## Crystals that contain tellurium: computed bulk modulus, longitudinal speed of sound and Poisson's ratio

Below you will find bulk modulus, longitudinal speed of sound and Poisson's ratio of 8 crystals that contain tellurium. The numbers come from PET-OMAD-S calculations run in UPET. One caveat: not all of these crystals are known to be makeable, and calculations of this kind do not settle that. Some are paper-only.

| crystal | structure | bulk modulus (GPa) | longitudinal speed of sound (km/s) | Poisson's ratio |
|---|---|---|---|---|
| HgPbTeS | Pmm2 | 30.47 | 2.559 | 0.2706 |
| Ag2Te | Cmce | 63.38 | 2.991 | 0.4374 |
| CdPb4Te2Se3 | Cm | 48.72 | 3.106 | 0.2966 |
| PdPtTe4 | P2_1/c | 89.07 | 3.503 | 0.3958 |
| AlAgSiTeSe3 | P1 | 35.76 | 3.532 | 0.2690 |
| Bi2TeO2 | I4/mmm | 78.32 | 3.609 | 0.3020 |
| ZnCd3TeSe2S | Cm | 52.43 | 3.696 | 0.3524 |
| Mg4Te2SeS | Cm | 40.69 | 4.124 | 0.3600 |

- The highest Poisson's ratio in the table belongs to Ag2Te, at 0.4374, and the lowest to AlAgSiTeSe3, at 0.2690.
- In most cases a higher bulk modulus goes along with a higher Poisson's ratio.
- Compare Bi2TeO2 with Mg4Te2SeS: Bi2TeO2 has the higher bulk modulus, 78.32 GPa against 40.69 GPa, and still its Poisson's ratio is lower, 0.3020 against 0.3600.